# Results for crystals that contain zirconium: band gaps

Values of band gaps for 6 crystals that contain zirconium are given below. They were calculated with VASP 6.6.1 at the r2SCAN0 level. Relaxation of the structures was done earlier with LDA, not with the method used here. The mean atomic mass needs no calculation. It is fixed by the formula.

```
crystal,band gap (eV),mean atomic mass (u)
ZrTiPb2O6 (I4mm),4.7,65
Ba2ZrTiO6 (Fm-3m),5.1,51
Mg2ZrGeO6 (R3),7.2,31
Sr2ZrTiO6 (Fm-3m),5.2,41
ZrTiPb2O6 (P4mm),3.9,65
SrZrO3 (cubic perovskite),6.1,45
```

- A larger band gap tends to go with a lower mean atomic mass. This is a tendency, not a strict rule.
- The tendency does not hold for SrZrO3 and Sr2ZrTiO6. Here SrZrO3 has the larger band gap, 6.1 eV against 5.2 eV, but a higher mean atomic mass, 45 u against 41 u.
- Of all crystals listed, Mg2ZrGeO6 has the largest band gap (7.2 eV) and ZrTiPb2O6 (P4mm) the smallest (3.9 eV).